Computed density of states near the Fermi level and distance to the site's neighbours of point defects in crystals that contain barium

Here are density of states near the Fermi level and distance to the site's neighbours for 9 point defects in crystals that contain barium. The calculations used r2SCAN and were carried out in GPAW 26.7.0.

```
crystal   crystal structure                      defect  DOS within 0.4 eV of the Fermi level (states/eV per atom)  mean distance to neighbours (Å)
BaRu2As2             I4/mmm                      25% Zn                                                      0.518                             2.49
BaRh2As2             I4/mmm  Cs-doped, cell of 25 atoms                                                      0.656                             3.76
BaGa2H2               P-3m1   F-doped, cell of 30 atoms                                                      0.062                             2.08
BaAl9Fe2             P6/mmm                      25% Au                                                      0.335                             2.61
BaSi2             CdI2 type                    16.7% Ta                                                      0.427                             2.76
BaMg14Ga               Amm2                    7.14% Sn                                                      0.439                             3.25
BaPtSi3                I4mm  La-doped, cell of 25 atoms                                                      0.306                             3.34
BaPd2As2             P4/mmm                       25% K                                                      0.540                             3.54
BaTaO3     cubic perovskite                      25% Nb                                                      0.247                             2.08
```

For the 3 crystals that contain arsenic, the distance to the site's neighbours averages 3.26 Å. For all others it averages 2.69 Å. Crystals with a higher density of states near the Fermi level mostly have a larger distance to the site's neighbours as well. Compare BaRu2As2 with 25% Zn with La-doped BaPtSi3. The density of states near the Fermi level of BaRu2As2 with 25% Zn, 0.518 states/eV per atom, is higher than the 0.306 states/eV per atom of La-doped BaPtSi3. The distance to the site's neighbours of BaRu2As2 with 25% Zn, 2.49 Å, is smaller than the 3.34 Å of La-doped BaPtSi3. This goes against the tendency.